For 9 crystals that contain thallium, we calculated the density of states near the Fermi level and Fermi velocity. The calculations used r2SCAN and were carried out in VASP 6.6.1. The atomic positions and cells come from an earlier relaxation with PBEsol. Unlike the other columns, the mean atomic mass is not a calculated value. It is read off the formula.

```
crystal   structure  DOS within 0.2 eV of the Fermi level (states/eV per atom)  mean atomic mass (u)  mean Fermi velocity (×10⁵ m/s)
Ce3Tl    Cu3Au type                                                      1.741                 156.2                            1.54
GaTlTe2      P4/mmm                                                      0.562                 132.3                            5.08
TlBi      CsCl type                                                      0.532                 206.7                           12.04
InTlBi2      P4/mmm                                                      0.486                 184.3                            8.99
AlTl           Cmmm                                                      0.428                 115.7                           14.24
InTlAs2      P4/mmm                                                      0.367                 117.3                            8.10
TiTlSeO        Pmm2                                                      0.360                  86.8                            4.03
InTlP2       P4/mmm                                                      0.353                  95.3                            8.47
TlAgSe2        P3m1                                                      0.238                 117.5                            2.70
```

Of all the crystals here, Ce3Tl has the highest density of states near the Fermi level, at 1.741 states/eV per atom. TlAgSe2 has the lowest, at 0.238 states/eV per atom. Crystals with a higher mean atomic mass tend to have a higher density of states near the Fermi level as well. Compare TlBi with Ce3Tl. The mean atomic mass is 206.7 u for TlBi and 156.2 u for Ce3Tl. The density of states near the Fermi level is 0.532 states/eV per atom for TlBi and 1.741 states/eV per atom for Ce3Tl. So TlBi has the higher mean atomic mass but the lower density of states near the Fermi level.